The table lists change in volume per atom, distance to the site's neighbours and substitution energy for 10 zirconium-doped crystals, calculated at the PET-OMat-S level with UPET 0.3.1.

| crystal | crystal structure | defect | change in volume (%) | mean distance to neighbours (Å) | substitution energy (eV) |
|---|---|---|---|---|---|
| Ni | fcc | Zr-doped, cell of 27 atoms | 3.3 | 2.5529 | −0.986 |
| TaNbC2 | R-3m | Zr-doped, cell of 32 atoms | 0.9 | 2.2886 | −0.791 |
| YFe2 | cubic Laves | Zr-doped, cell of 24 atoms | −1.6 | 2.9870 | −0.668 |
| YSc2N3 | P-3m1 | Zr-doped, cell of 24 atoms | 0.1 | 2.2719 | −0.398 |
| Hf3TiN4 | Pm-3m | Zr-doped, cell of 32 atoms | 1.1 | 2.2987 | −0.135 |
| Ti3Ta3Al2C4 | P-3m1 | Zr-doped, cell of 48 atoms | 0.7 | 2.2927 | −0.034 |
| HfTi2N3 | P-3m1 | Zr-doped, cell of 24 atoms | 2.2 | 2.2317 | 0.104 |
| Ti | P6/mmm | Zr-doped, cell of 36 atoms | 1.1 | 3.0211 | 0.242 |
| HfO2 | P4_2/nmc | Zr-doped, cell of 24 atoms | 0.3 | 2.2479 | 0.271 |
| LaTiNO2 | I2_12_12_1 | Zr-doped, cell of 30 atoms | −1.0 | 2.1697 | 1.306 |

Zr-doped Ni has the largest change in volume per atom in the table (3.3 %), and Zr-doped YFe2 has the smallest change in volume per atom (−1.6 %). The table gives no sign of a systematic relation between change in volume per atom and substitution energy.

Only neutral defects are considered. The pure elements serve as the source and sink for added or removed atoms.